**Calculated band gap and density of crystals of space group Pm that contain nitrogen**

The table below lists the band gap and density of 10 crystals of space group Pm that contain nitrogen. All values were calculated with PBEsol in VASP 6.6.1.

| crystal | band gap (eV) | density (g/cm³) |
|---|---|---|
| GaIn3As2N2 | 0.000 | 6.21 |
| Hf3Nb2Mo3N8 | 0.000 | 10.90 |
| HfTiCr2N2 | 0.000 | 8.83 |
| Al2Ga2AsN3 | 0.000 | 4.82 |
| Ti4Nb2C3N3 | 0.000 | 6.29 |
| Al4PN3 | 0.466 | 3.01 |
| YSc3Al2N6 | 0.872 | 4.41 |
| Rb2SeS2N2O3 | 1.038 | 2.85 |
| YSc2AlN4 | 1.538 | 4.05 |
| Sc2Al3Ga3N8 | 2.825 | 4.36 |

The density and the band gap mostly move in opposite directions. A crystal with a higher density usually has a smaller band gap. One exception: Sc2Al3Ga3N8 has a higher density than Al4PN3 (4.36 g/cm³ against 3.01 g/cm³), while the band gap of Sc2Al3Ga3N8 is larger (2.825 eV against 0.466 eV). Of the crystals in the table, Hf3Nb2Mo3N8 has the highest density, at 10.90 g/cm³, and Rb2SeS2N2O3 has the lowest, at 2.85 g/cm³. Although YSc3Al2N6 and Sc2Al3Ga3N8 share almost the same density (4.41 g/cm³ against 4.36 g/cm³), the band gap of YSc3Al2N6 is 0.872 eV and that of Sc2Al3Ga3N8 is 2.825 eV. The 5 crystals that contain aluminium have a mean density of 4.13 g/cm³. For the others, the mean is 7.02 g/cm³.